# Computed values of volume per atom, Young's modulus and maximum zone-centre phonon frequency without LO shift for crystals that contain tungsten

Calculations with SevenNet-l3i5 in SevenNet 0.13.0 gave the volume per atom, Young's modulus and maximum zone-centre phonon frequency without LO shift of 14 crystals that contain tungsten, which are collected in this table.

```
crystal     structure  volume per atom (Å³)  Young's modulus (GPa)  max. phonon at Γ, no LO shift (cm⁻¹)
Hf2Ta3WC6          C2                 11.55                  376.8                                   659
W2MoSi6          C2/m                 13.68                  256.3                                   481
W2MoSi4Ge2       Imm2                 14.26                  247.5                                   430
VWSi4            C2/m                 13.20                  237.1                                   432
TaW5             Cmmm                 16.39                  231.8                                   191
TaW6             Fmmm                 16.44                  214.1                                   191
IrWO4            Cmmm                 11.64                  208.3                                   736
TiWSi2Ge2          C2                 14.99                  193.6                                   380
ScAl5WO12          P1                  9.82                  193.5                                   850
TaWGe            I4mm                 16.43                  172.4                                   194
HfTi2WSi4          Pm                 15.30                  171.8                                   440
CoNi2WO6           R3                 10.89                  157.0                                   730
HfWO5              Cc                 12.74                  135.1                                   916
Al8NiCuW2      P4/mmm                 17.68                  130.2                                   418
```

Crystals with a higher maximum zone-centre phonon frequency without LO shift mostly had a smaller volume per atom. The tendency did not hold for HfWO5 and CoNi2WO6. HfWO5 had a maximum zone-centre phonon frequency without LO shift of 916 cm⁻¹ and a volume per atom of 12.74 Å³, while CoNi2WO6 had 730 cm⁻¹ and 10.89 Å³, so the higher maximum zone-centre phonon frequency without LO shift came with the larger volume per atom. The 4 crystals that contain oxygen had a mean maximum zone-centre phonon frequency without LO shift of 808 cm⁻¹, the others one of 382 cm⁻¹.